Below are calculated elastic constant C11, elastic constant C12, band gap and mean nearest-neighbour distance for 9 crystals of space group Fm-3m that contain silver. The method throughout is PBEsol, and the code is VASP.

| crystal | C11 (GPa) | C12 (GPa) | band gap (eV) | mean nearest-neighbour distance (Å) |
|---|---|---|---|---|
| LiAg7 | 128.7 | 88.9 | 0.000 | 2.8499 |
| InAg3 | 101.2 | 104.1 | 0.000 | 2.8500 |
| Ag3Sn | 94.1 | 99.2 | 0.000 | 2.8769 |
| K2GaAgF6 | 92.0 | 38.4 | 1.999 | 2.1707 |
| LaAg3 | 78.7 | 74.0 | 0.000 | 3.0464 |
| Cs2GaAgF6 | 65.2 | 44.6 | 2.499 | 2.2121 |
| MgAg6Cl8 | 65.1 | 38.2 | 0.985 | 2.6218 |
| Cs2AgBiCl6 | 48.8 | 20.9 | 1.594 | 2.8732 |
| Cs2YAgI6 | 34.8 | 15.8 | 2.447 | 3.2040 |

K2GaAgF6 and MgAg6Cl8 have nearly the same elastic constant C12, 38.4 GPa and 38.2 GPa, but clearly different values of the band gap, 1.999 eV and 0.985 eV. Crystals with a higher elastic constant C12 tend to have a smaller band gap, though this is a tendency and not a strict rule. An exception to watch for is Cs2GaAgF6. Its elastic constant C12 of 44.6 GPa is above the 20.9 GPa of Cs2AgBiCl6, and still its band gap (2.499 eV) is larger than that of Cs2AgBiCl6 (1.594 eV). The mean band gap is 2.180 eV among the 3 crystals that contain caesium and 0.497 eV among the rest. Not every crystal listed here need exist outside the calculation. Calculations of this kind do not show whether they can all be made, and some exist only on paper.